### Defect formation energy, maximum gap near the Fermi level and outward shift of the neighbours across magnesium vacancies

The defect formation energy, maximum gap near the Fermi level and outward shift of the neighbours in this table came from PBE calculations run in VASP, one for each of the 10 magnesium vacancies.

| crystal | crystal structure | defect | defect formation energy (eV) | max. gap near the Fermi level (eV) | mean outward shift of neighbours (Å) |
|---|---|---|---|---|---|
| Mg6SbAs3 | Cm | Mg vacancy (site 6 of 6), cell of 29 atoms | 2.0 | 0.7 | 0.046 |
| MgZn3Te4 | P-43m | Mg vacancy, cell of 31 atoms | 3.1 | 1.2 | -0.244 |
| Mg2Zn3Te4Se | R3m | Mg vacancy (next to 4 Te), cell of 29 atoms | 3.3 | 0.6 | -0.265 |
| Mg2SeS | R-3m | Mg vacancy, cell of 27 atoms | 4.2 | 2.2 | 0.076 |
| Mg2ZnS3 | Immm | Mg vacancy, cell of 29 atoms | 4.8 | 1.7 | 0.106 |
| Mg8SeS7 | P3m1 | Mg vacancy (site 4 of 8), cell of 47 atoms | 6.0 | 2.7 | 0.090 |
| Mg3Zn5O8 | Pm | Mg vacancy (site 3 of 3), cell of 31 atoms | 7.9 | 1.5 | 0.265 |
| Mg5ZnO6 | P2/m | Mg vacancy (site 2 of 3), cell of 23 atoms | 8.1 | 3.5 | 0.111 |
| Mg2TiSiO6 | R3 | Mg vacancy (site 2 of 2), cell of 39 atoms | 8.2 | 3.2 | 0.100 |
| Mg2GeSnO6 | R3 | Mg vacancy (site 1 of 2), cell of 39 atoms | 8.5 | 2.8 | 0.121 |

Crystals whose defect formation energy was higher usually had a maximum gap near the Fermi level that was larger as well, with some exceptions. An exception we marked was the Mg vacancy in Mg3Zn5O8. Its defect formation energy of 7.9 eV was higher than the 4.2 eV of the Mg vacancy in Mg2SeS, but its maximum gap near the Fermi level of 1.5 eV came out smaller than the 2.2 eV of the Mg vacancy in Mg2SeS.

We saw the same thing again with the Mg vacancy in Mg2GeSnO6 and the Mg vacancy in Mg5ZnO6. Of the two, the Mg vacancy in Mg2GeSnO6 had the higher defect formation energy (8.5 eV versus 8.1 eV), and still it had the smaller maximum gap near the Fermi level, 2.8 eV versus 3.5 eV. We grouped together the 4 crystals that contain oxygen. Their maximum gap near the Fermi level averaged 2.8 eV, while the other crystals averaged 1.5 eV. Looking down the maximum gap near the Fermi level column, the Mg vacancy in Mg5ZnO6 came out on top with 3.5 eV, while the Mg vacancy in Mg2Zn3Te4Se was at the other end with 0.6 eV.

The defect energies were for neutral defects, with atoms exchanged with the pure elements.